## Substitution energy, maximum gap near the Fermi level and change in volume per atom of point defects in crystals that contain oxygen

Below are 8 point defects in crystals that contain oxygen. Their substitution energy, maximum gap near the Fermi level and change in volume per atom come from calculations with r2SCAN+SOC in the unnamed code.

| crystal | crystal structure | defect | substitution energy (eV) | max. gap near the Fermi level (eV) | change in volume (%) |
|---|---|---|---|---|---|
| BaY2O4 | spinel | Ca-doped, cell of 56 atoms | -0.45 | 4.0 | -1.3 |
| SnO2 | Pa-3 | Te-doped, cell of 24 atoms | 3.40 | 1.9 | 2.4 |
| ZnO | wurtzite | Te-doped, cell of 36 atoms | 4.73 | 1.0 | 3.5 |
| In2Si2O7 | C2/m | Sb-doped, cell of 55 atoms | 2.16 | 2.5 | 0.7 |
| WMoO6 | P4cc | Ta-doped, cell of 32 atoms | -1.19 | 0.5 | 4.5 |
| BaIn2O4 | P2_1/m | Pb-doped, cell of 28 atoms | 2.83 | 1.5 | 2.1 |
| CaLi2SiO4 | I-42m | Ge-doped, cell of 32 atoms | 3.76 | 5.8 | 1.5 |
| BiVO4 | I4_1/a | As-doped, cell of 24 atoms | 0.82 | 2.4 | 1.8 |

- Ta-doped WMoO6 has the largest change in volume per atom in the table, at 4.5 %. Ca-doped BaY2O4 has the smallest change in volume per atom, at -1.3 %.
- Crystals with a larger change in volume per atom mostly have a smaller maximum gap near the Fermi level. This is a trend, not a strict rule.
- The trend does not hold for Te-doped SnO2 and Pb-doped BaIn2O4. Te-doped SnO2 has a change in volume per atom of 2.4 % and Pb-doped BaIn2O4 one of 2.1 %. Still, the maximum gap near the Fermi level of Te-doped SnO2 is larger: 1.9 eV against 1.5 eV.

We only look at neutral defects. Their energies refer to exchange of atoms with the pure elements.